Calculations with PBEsol in GPAW have now been completed for 9 crystals that contain vanadium, and the table presents the resulting Poisson's ratio and maximum zone-centre phonon frequency without LO shift.

```
crystal      structure  Poisson's ratio  max. phonon at Γ, no LO shift (cm⁻¹)
Zr3VC4            Cmmm             0.21                                728.80
VAlFe2         Heusler             0.24                                388.99
ZrVN2             R-3m             0.26                                578.27
V2GeC              R3m             0.26                                687.68
VMn          CsCl type             0.29                                258.44
VMo7            P4/mmm             0.30                                282.98
VIrSi     half-Heusler             0.33                                317.70
BaNaVF6           P312             0.34                                517.75
VMo2SiC4          P3m1             0.37                                814.71
```

Of the crystals in the table, VMo2SiC4 has the highest maximum zone-centre phonon frequency without LO shift, at 814.71 cm⁻¹, and VMn the lowest, at 258.44 cm⁻¹. The values of maximum zone-centre phonon frequency without LO shift and Poisson's ratio do not appear to be related in any systematic way here. For the 3 entries that contain carbon, the mean maximum zone-centre phonon frequency without LO shift amounts to 743.73 cm⁻¹, as against 390.69 cm⁻¹ for the remainder.